## Crystals that contain silicon: elastic constant C44, formation energy and elastic constant C13

Below are elastic constant C44, formation energy and elastic constant C13 for 11 crystals that contain silicon. They come from calculations with MACE-MPA-0, carried out in MACE 0.3.16.

```
crystal    structure  C44 (GPa)  formation energy (eV/atom)  C13 (GPa)
Hf2Si2SeS       P4mm        101                      -1.074       76.2
NiPtSiGe        P4mm         47                      -0.355      111.0
Si5SnC6           R3        107                      -0.046       68.5
NiPd3Si4          R3         31                      -0.390      111.0
SiSn        wurtzite         25                       0.141       42.8
ZrTa2Si3       P-3m1        145                      -0.317      102.7
Co8Si7Ge          R3        123                      -0.555      158.9
Si9Ge          I-4m2         64                       0.005       63.9
Ti2Si3C5         R3m         54                      -0.166      103.0
HgSiBiN         P3m1         11                       0.442       34.5
TaNiSi2       P4/mmm         79                      -0.295      163.2
```

HgSiBiN has the highest formation energy here, at 0.442 eV/atom, and Hf2Si2SeS the lowest, at -1.074 eV/atom. In most pairs of crystals, the one with the higher elastic constant C13 has the lower formation energy. TaNiSi2 and Hf2Si2SeS go against this tendency. TaNiSi2 has the higher elastic constant C13 (163.2 GPa against 76.2 GPa), yet its formation energy is higher (-0.295 eV/atom against -1.074 eV/atom).